**Computed longitudinal speed of sound, lattice parameter a and Young's modulus for a set of crystals with the antifluorite structure**

Using PBEsol as implemented in the unnamed plane-wave code, we computed the longitudinal speed of sound, lattice parameter a and Young's modulus of 15 crystals with the antifluorite structure, and the table shows them side by side. No calculation is behind the mean atomic mass. The formula of each crystal determines it.

<table>
<tr><th>crystal</th><th>longitudinal speed of sound (km/s)</th><th>a (Å)</th><th>mean atomic mass (u)</th><th>Young's modulus (GPa)</th></tr>
<tr><td>In2Cd</td><td>2.663</td><td>6.8154</td><td>114.02</td><td>17.6</td></tr>
<tr><td>Ir2Sb</td><td>4.476</td><td>6.0006</td><td>168.73</td><td>186.7</td></tr>
<tr><td>In2Ir</td><td>3.889</td><td>6.3226</td><td>140.62</td><td>95.5</td></tr>
<tr><td>Ca2Ge</td><td>5.003</td><td>7.1144</td><td>50.93</td><td>61.1</td></tr>
<tr><td>Zn2Si</td><td>4.638</td><td>5.8154</td><td>52.95</td><td>66.5</td></tr>
<tr><td>Cd2Si</td><td>3.642</td><td>6.3624</td><td>84.30</td><td>48.0</td></tr>
<tr><td>Cd2Ge</td><td>3.132</td><td>6.4768</td><td>99.15</td><td>31.2</td></tr>
<tr><td>Mg2Ge</td><td>5.963</td><td>6.3641</td><td>40.41</td><td>103.0</td></tr>
<tr><td>Zn2Ge</td><td>3.780</td><td>5.9410</td><td>67.80</td><td>42.2</td></tr>
<tr><td>Al2Co</td><td>6.770</td><td>5.6049</td><td>37.63</td><td>138.4</td></tr>
<tr><td>Be2C</td><td>14.473</td><td>4.3107</td><td>10.01</td><td>513.7</td></tr>
<tr><td>Ga2Au</td><td>3.356</td><td>6.0856</td><td>112.14</td><td>52.4</td></tr>
<tr><td>In2Au</td><td>3.141</td><td>6.5338</td><td>142.20</td><td>60.2</td></tr>
<tr><td>Ga2Pt</td><td>3.863</td><td>5.9205</td><td>111.51</td><td>64.5</td></tr>
<tr><td>Mg2C</td><td>9.008</td><td>5.4237</td><td>20.21</td><td>192.1</td></tr>
</table>

The highest longitudinal speed of sound in the table belongs to Be2C, at 14.473 km/s, and the lowest longitudinal speed of sound to In2Cd, at 2.663 km/s. A higher longitudinal speed of sound generally goes with a higher Young's modulus here, although individual crystals may not follow it. The rule does not hold for every pair. Ca2Ge has a higher longitudinal speed of sound than In2Ir (5.003 km/s against 3.889 km/s), yet a lower Young's modulus (61.1 GPa against 95.5 GPa).